## Fermi velocity and density of states near the Fermi level calculated for crystals of two elements

For 15 crystals of two elements we have calculated the Fermi velocity and density of states near the Fermi level with SCAN, using GPAW, and the results are collected in the following table. The geometry of each crystal comes from an earlier relaxation with PBE, which is a different method from the one used here. One column stands apart: the mean atomic mass is fixed by the formula and is not a result of the calculations.

| crystal | mean atomic mass (u) | mean Fermi velocity (×10⁵ m/s) | DOS within 0.2 eV of the Fermi level (states/eV per atom) |
|---|---|---|---|
| TaV (Cmmm) | 115.9 | 4.0 | 1.69 |
| Ti3Sn (Cu3Au type) | 65.6 | 1.9 | 1.20 |
| TiW2 (I4/mmm) | 138.5 | 4.2 | 0.94 |
| TiAl (WC type) | 37.4 | 3.7 | 0.86 |
| CoAs (NiAs type) | 66.9 | 4.8 | 0.62 |
| VAl (P4/mmm) | 39.0 | 4.0 | 0.60 |
| NbC (zinc blende) | 52.5 | 6.1 | 0.42 |
| Al2In (CdI2 type) | 56.3 | 14.2 | 0.42 |
| TiN (rock salt) | 30.9 | 7.3 | 0.41 |
| NbW2 (I4/mmm) | 153.5 | 8.4 | 0.38 |
| GaP (WC type) | 50.3 | 11.2 | 0.36 |
| MgIn3 (Cu3Au type) | 92.2 | 13.2 | 0.36 |
| Cu2Pt (P-3m1) | 107.4 | 8.5 | 0.35 |
| Li2Ag (R3m) | 40.6 | 9.4 | 0.34 |
| MgAg3 (Cu3Au type) | 87.0 | 12.6 | 0.28 |

Crystals with a higher density of states near the Fermi level tend to have a lower Fermi velocity, though the rule is not without exceptions. Exceptions exist, and Al2In and Cu2Pt provide one. Although Al2In has the higher density of states near the Fermi level of the two, 0.42 states/eV per atom against 0.35 states/eV per atom, its Fermi velocity of 14.2 ×10⁵ m/s is higher than that of Cu2Pt, 8.5 ×10⁵ m/s. The highest Fermi velocity in the table belongs to Al2In (14.2 ×10⁵ m/s), the lowest to Ti3Sn (1.9 ×10⁵ m/s).